**Calculated formation energy, shear modulus, Debye temperature and volume per atom for crystals of space group P4mm**

For 16 crystals of space group P4mm, the formation energy, shear modulus, Debye temperature and volume per atom were calculated with r2SCAN using the unnamed code. The values are given below.

```
crystal,formation energy (eV/atom),shear modulus (GPa),elastic Debye temperature (K),volume per atom (Å³)
Th2BrN2Cl,-2.369,39,264.2,20.65
TiTaAlMo,-0.312,80,392.1,16.37
TaW2Mo,-0.115,125,362.5,16.27
TiTaAlRh,-0.484,86,398.9,15.77
TaCuW2,0.156,107,340.8,15.37
PtRhIr2,-0.005,170,400.0,14.36
CuAgIrRu,0.162,98,368.5,14.17
PtRhRu2,-0.005,171,466.4,13.99
TaAlNiRu,-0.479,63,333.6,13.94
CuPtIrRu,-0.043,141,402.6,13.69
TiAlCu2,-0.215,49,396.7,13.57
HfTiPb2O6,-2.652,51,331.8,13.56
Al3NiPtRh,-0.932,70,391.0,13.13
AlCuIrRu,-0.207,104,413.6,13.09
Al3CoNiPt,-0.721,82,440.8,12.46
Al3CoNiRu,-0.656,121,605.9,12.16
```

The highest shear modulus in the table is found for PtRhRu2 (171 GPa), and the lowest shear modulus for Th2BrN2Cl (39 GPa). Where a crystal has a higher shear modulus than another, its formation energy is in most cases higher as well. An exception is found for Al3CoNiPt and TiAlCu2: Al3CoNiPt has the higher shear modulus of the two (82 GPa against 49 GPa), yet its formation energy is lower (−0.721 eV/atom against −0.215 eV/atom). The 5 crystals that contain platinum have a mean shear modulus of 127 GPa. For the remaining crystals it is 84 GPa.